Elemental crystals: density and volume per atom

For 9 elemental crystals we calculated the density and volume per atom with SevenNet-0, using SevenNet, and collected the results in the table below.

| crystal | density (g/cm³) | volume per atom (Å³) |
|---|---|---|
| Co (P6_3/mmc) | 9.0 | 10.9 |
| Nb (hcp) | 8.1 | 19.0 |
| Mg (hcp) | 1.8 | 23.0 |
| Co (Fd-3m) | 8.6 | 11.4 |
| Au (hcp) | 18.0 | 18.2 |
| Pt (bcc) | 20.6 | 15.7 |
| Zr (P6/mmm) | 6.5 | 23.2 |
| Si (I4/mmm) | 2.2 | 21.3 |
| Mn (bcc) | 8.3 | 11.0 |

The volume per atom ranges from 10.9 Å³ for Co (P6_3/mmc) to 23.2 Å³ for Zr. Across the table, a higher density tends to go with a smaller volume per atom. Compare Au with Mn. Although Au has the higher density (18.0 g/cm³, against 8.3 g/cm³), its volume per atom of 18.2 Å³ is larger than the 11.0 Å³ of Mn. For Au the volume per atom is larger than for Mn, but the atoms are heavier on average (197 u against 55 u). That is why Au ends up the denser one.